**Films with (11-20) faces that contain tellurium: maximum atomic spin moment and band gap**

Calculations with HSE06, run in VASP 6.6.1, supplied the maximum atomic spin moment and band gap of the 6 films with (11-20) faces that contain tellurium collected in the table below. All values refer to crystal structures that were relaxed beforehand with PBEsol.

| crystal | crystal structure | film | max. spin moment of an atom (μB) | band gap (eV) |
|---|---|---|---|---|
| Cr2SbTe(11-20) | P-6m2 | 4.0 Å | 3.825 | 0.000 |
| MnTe(11-20) | wurtzite | 4.4 Å | 4.551 | 2.472 |
| MnCdTe2(11-20) | P3m1 | 4.5 Å | 4.498 | 2.544 |
| CrAgTe2(11-20) | P-3m1 | 4.2 Å | 3.653 | 0.000 |
| MnHgTeSe(11-20) | P3m1 | 8.8 Å | 4.488 | 1.320 |
| CrTe(11-20) | NiAs type | 10.1 Å | 3.923 | 0.000 |

In most cases, the crystals with the larger band gap are also the ones with the larger maximum atomic spin moment. MnCdTe2(11-20) and MnTe(11-20) go against the tendency: MnCdTe2(11-20) has the larger band gap of the two (2.544 eV against 2.472 eV), while its maximum atomic spin moment is smaller (4.498 μB against 4.551 μB).